For 6 crystals of space group Pm-3m, I calculated the volume per atom, density and bulk modulus with PBE in ABINIT 10.8.3, and the results are in the table below. The average atomic mass column needs no calculation beyond the formula itself.

| crystal | volume per atom (Å³) | density (g/cm³) | bulk modulus (GPa) | mean atomic mass (u) |
|---|---|---|---|---|
| Ge | 19.9 | 6.1 | 68.16 | 72.63 |
| As | 20.4 | 6.1 | 79.40 | 74.92 |
| Sn | 29.5 | 6.7 | 46.34 | 118.71 |
| Ca4TeS3 | 25.8 | 3.1 | 49.45 | 48.01 |
| Mg3ZnO4 | 9.8 | 4.3 | 156.10 | 25.29 |
| Bi | 35.1 | 9.9 | 47.03 | 208.98 |

Where the density is higher, the mean atomic mass tends to be higher too. Against this, Mg3ZnO4 has a higher density than Ca4TeS3 (4.3 g/cm³ against 3.1 g/cm³), while its mean atomic mass is lower: 25.29 u against 48.01 u. It may look odd that Ca4TeS3 is less dense than Mg3ZnO4 when its atoms are heavier. They just take up more room, 25.8 Å³ per atom against 9.8 Å³, and density is mass divided by that volume. The highest density belongs to Bi (9.9 g/cm³), while Ca4TeS3 has the lowest (3.1 g/cm³).

Keep in mind that PBE slightly overestimates volumes, so the densities here are likely slightly low.